On the formation energy and volume per atom of crystals that contain cobalt

For 8 crystals that contain cobalt, the table gives the formation energy and volume per atom. The values come from calculations with PBE, carried out in VASP.

| crystal | structure | formation energy (eV/atom) | volume per atom (Å³) |
|---|---|---|---|
| TmCo4C4 | P4_2/n | 0.08 | 9.8 |
| PrMn4Co8 | I4/mmm | 0.06 | 12.5 |
| PrErMn4Co13 | Cm | -0.01 | 13.2 |
| Co2Ir2P | Ccc2 | -0.06 | 12.9 |
| DyTlCo | Pnma | -0.07 | 21.0 |
| MnCoAs6P2 | P-31c | -0.07 | 16.6 |
| Al10Co3Rh | P6_3/mmc | -0.50 | 14.3 |
| KSr4Co10As10 | I4/m | -0.56 | 18.6 |

The volume per atom mostly falls as the formation energy rises. DyTlCo and Al10Co3Rh form an exception. The formation energy of DyTlCo (-0.07 eV/atom) is higher than that of Al10Co3Rh (-0.50 eV/atom). Even so, the volume per atom of DyTlCo (21.0 Å³) is larger than that of Al10Co3Rh (14.3 Å³). Among these crystals, TmCo4C4 reaches the highest formation energy. The crystal with the lowest formation energy is KSr4Co10As10. With PBE, volumes tend to come out slightly too large. Densities accordingly come out slightly too low. Calculations of this kind do not show whether all of these crystals can be made. Some of them exist only on paper.